## Calculated maximum atomic spin moment and gap between filled and empty levels of point defects in crystals that contain silicon

The table below lists the calculated maximum atomic spin moment and gap between filled and empty levels of 14 point defects in crystals that contain silicon, obtained with PBE in Quantum ESPRESSO 7.5.

```
crystal,crystal structure,defect,max. spin moment of an atom (μB),gap between filled and empty levels (eV)
SiGeO4,I-4,"In-doped, cell of 30 atoms",0.153,0.032
SnSiO4,Cmmm,"12.5% N, +3% biaxial strain in the (010) plane",0.654,0.848
Si3SnO8,C2/m,4.17% N,0.622,1.323
SiGe5N8,Pm,"Ge vacancy (site 1 of 5), cell of 27 atoms",0.684,0.000
SiO2,P4_12_12,"Si vacancy, cell of 23 atoms",0.727,0.732
Mg4Si3SnN8,C2,"Ga-doped, cell of 32 atoms",0.103,0.000
Mg2SiGeN4,Pc,"Mg-on-Ge antisite, cell of 32 atoms",0.242,0.000
TiSiO4,I-4,"Li interstitial, cell of 25 atoms",0.471,0.017
Si2GeO6,C2,12.5% Al,0.152,0.020
Si2N2O,Cmc2_1,"Ge-doped, cell of 40 atoms",0.198,0.908
Zn2SiO4,I-42d,"Zn-on-Si antisite, cell of 28 atoms",0.298,0.000
ZrSiO4,I4_1/a,"Zr vacancy, cell of 23 atoms",0.445,0.000
MgSiO3,R32,"Mg-on-Si antisite, cell of 40 atoms",0.256,0.000
Y2Si2O7,C2/m,16.7% Ga,0.277,0.056
```

Of all entries, the Si vacancy in SiO2 shows the largest maximum atomic spin moment (0.727 μB), while Ga-doped Mg4Si3SnN8 shows the smallest (0.103 μB). For this set, knowing maximum atomic spin moment tells us little about gap between filled and empty levels. If only the 3 crystals that contain magnesium are taken, the mean maximum atomic spin moment is 0.200 μB. Without them it is 0.426 μB.